Calculated volume per atom and minimum optical phonon frequency for crystals of space group R3m

The table gives volume per atom and minimum optical phonon frequency of 12 crystals of space group R3m. These are calculated values, obtained with rVV10 in the unnamed plane-wave code.

```
crystal    volume per atom (Å³)  min. optical phonon at Γ (cm⁻¹)
WO2                        11.7                           464.52
MoO2                       11.5                           447.47
CrO2                        9.8                           445.03
ZrSe2                      25.9                            70.32
GeSnTeSe                   29.3                            57.85
GeBi2Se4                   29.1                            31.37
SnBiSbSe4                  28.9                            30.95
SnBiSbTe4                  34.8                            30.19
Sc2GeSe4                   25.1                            29.58
In2SeS                     28.9                            20.75
CdGeSe3                    23.7                           -32.53
TiO2                       11.6                          -278.68
```

No clear link between the volume per atom and the minimum optical phonon frequency appears in these results. Read negative values as imaginary frequencies. Any such value means this form of the structure is not stable. Not every crystal here is known to be possible to make. Some exist only on paper. Calculations of this kind do not settle that.